### Calculated electron affinity, minimum direct gap and ionisation energy for films that contain selenium

The table below lists electron affinity, minimum direct gap and ionisation energy for 10 films that contain selenium. All values are calculated, using r2SCAN+rVV10 in VASP. Before these runs, the structures were relaxed with a different method, r2SCAN.

```
crystal          crystal structure    film  electron affinity (eV)  minimum direct gap (eV)  ionisation energy (eV)
ThSeO(100)                  P4/nmm  10.0 Å                     2.7                      1.8                    4.54
PbSe(110)                rock salt  11.0 Å                     4.3                      0.3                    4.59
Sn4PbSe5(100)               I4/mmm   8.5 Å                     3.7                      1.0                    4.65
Bi2SeO2(101)                I4/mmm  11.1 Å                     3.0                      1.9                    4.81
Ca3SeS2(11-20)               P-6m2   8.0 Å                     2.2                      2.7                    4.85
SnPb2Se3(100)               I4/mmm   4.3 Å                     3.4                      1.6                    4.94
GeSnTeSe(11-20)                R3m   8.4 Å                     4.0                      1.1                    4.98
HgSe(110)              zinc blende  13.0 Å                     5.0                      0.5                    5.51
Cd5TeSe2S2(100)              I-4m2   8.6 Å                     4.2                      1.5                    5.66
Mg2SeS(110)                 P4/mmm  13.3 Å                     2.8                      2.9                    5.69
```

Minimum direct gap and electron affinity tend to go opposite ways. Where the minimum direct gap is larger, the electron affinity is usually smaller. Compare Cd5TeSe2S2(100) with Sn4PbSe5(100). Cd5TeSe2S2(100) has a larger minimum direct gap (1.5 eV against 1.0 eV). Its electron affinity, though, is larger: 4.2 eV against 3.7 eV. The 3 crystals that contain sulfur have a mean minimum direct gap of 2.4 eV. The others average 1.2 eV. Mg2SeS(110) has the largest minimum direct gap, at 2.9 eV. PbSe(110) has the smallest, at 0.3 eV.